We begin with a table of 6 crystals of two elements. It shows the density, minimum optical phonon frequency and maximum zone-centre phonon frequency without LO shift of each crystal, calculated in GPAW with PW91.

| crystal | density (g/cm³) | min. optical phonon at Γ (cm⁻¹) | max. phonon at Γ, no LO shift (cm⁻¹) |
|---|---|---|---|
| WO3 (P4/nmm) | 6.8 | -182.0 | 1011.99 |
| CdTe (wurtzite) | 5.6 | 28.5 | 135.74 |
| GaSb (wurtzite) | 5.3 | 38.8 | 212.78 |
| Mg2Bi (antifluorite) | 4.7 | 139.7 | 150.13 |
| BaF2 (fluorite) | 4.8 | 170.9 | 236.24 |
| AlH3 (R-3c) | 1.5 | 311.7 | 2000.12 |

Among these crystals, the density is highest for WO3 and lowest for AlH3, with values of 6.8 g/cm³ and 1.5 g/cm³ respectively. In most cases, a crystal whose density is higher has a minimum optical phonon frequency that is lower. The tendency does not hold for every pair. Compare BaF2 and Mg2Bi: BaF2 has the higher density (4.8 g/cm³ against 4.7 g/cm³), while its minimum optical phonon frequency is higher (170.9 cm⁻¹ against 139.7 cm⁻¹). In the table of phonon frequencies, a negative value should be read as an imaginary frequency. Such a frequency indicates that the structure is not stable in this form.